Below are the Young's modulus, minimum direct gap, volume per atom and bulk modulus of 13 crystals that contain sulfur. All values were calculated with PBE+D3(BJ) using the unnamed code.

```
crystal,Young's modulus (GPa),minimum direct gap (eV),volume per atom (Å³),bulk modulus (GPa)
MoSeS (P3m1),103.7,0.83,18.48,58
Pt2SnS6 (P-3m1),80.8,1.10,19.18,50
Sb2Te2S (R3m),63.0,0.45,28.48,41
ZrPtSe2S2 (P2/m),56.3,0.59,21.30,39
BiSbS3 (C2/m),59.4,0.27,24.62,37
TiSn3Se4S4 (P3m1),55.5,0.36,23.03,36
Bi4Te3S3 (P2/m),52.9,0.15,29.64,35
SnSeS (C2/m),51.9,1.00,24.21,34
Al2SeS (P-3m1),49.0,2.36,22.96,33
Ga2SeS (P-3m1),50.1,1.21,23.02,33
GaInSeS (R3m),45.7,0.73,25.26,30
Li3AlGa2S6 (C2),49.9,1.66,18.60,28
In4TeSe2S (P3m1),37.0,0.26,29.92,27
```

The table shows a tendency for a larger minimum direct gap to go along with a smaller volume per atom. Against the tendency, Al2SeS has a larger minimum direct gap than MoSeS (2.36 eV against 0.83 eV) and still a volume per atom that is larger, 22.96 Å³ against 18.48 Å³. Of all entries, In4TeSe2S has the largest volume per atom, at 29.92 Å³, and MoSeS the smallest, at 18.48 Å³.

Whether every crystal listed here can actually be made is not settled by these calculations. Some are known only on paper.